Crystals of space group Pmm2 and their formation energy, density and mean nearest-neighbour distance

The following table gathers calculated formation energy, density and mean nearest-neighbour distance for 11 crystals of space group Pmm2. The calculations were performed in VASP at the PBEsol level.

```
crystal      formation energy (eV/atom)  density (g/cm³)  mean nearest-neighbour distance (Å)
Al3BAs2N2                         -0.39              4.1                                 1.94
KScHf2O6                          -3.22              6.6                                 2.09
Al4SbPN2                          -0.55              3.7                                 2.14
YSc3Al2N6                         -1.66              4.6                                 2.14
Ta3NbCr2C6                        -0.36             10.9                                 2.14
AlCu3                             -0.16              7.5                                 2.53
TaGe2Pb                            0.66              8.8                                 2.64
TiNb                               0.12              6.8                                 2.69
Li4Hf2TaV                          0.40              7.2                                 2.71
In2NiAu4Sn                        -0.04             13.0                                 2.72
In12CuAg2Au                        0.00              8.1                                 2.77
```

The extremes of formation energy are found in TaGe2Pb (0.66 eV/atom) and KScHf2O6 (-3.22 eV/atom). On the whole, crystals with a higher formation energy also have a larger mean nearest-neighbour distance, though the tendency is not without exceptions. The tendency does not hold for TaGe2Pb and In2NiAu4Sn. Although the formation energy of TaGe2Pb is higher (0.66 eV/atom as against -0.04 eV/atom), its mean nearest-neighbour distance of 2.64 Å is smaller than the 2.72 Å of In2NiAu4Sn. Another case of this kind concerns Al3BAs2N2 and YSc3Al2N6. Although the formation energy of Al3BAs2N2 is higher (-0.39 eV/atom, as opposed to -1.66 eV/atom for YSc3Al2N6), its mean nearest-neighbour distance is smaller, namely 1.94 Å against 2.14 Å.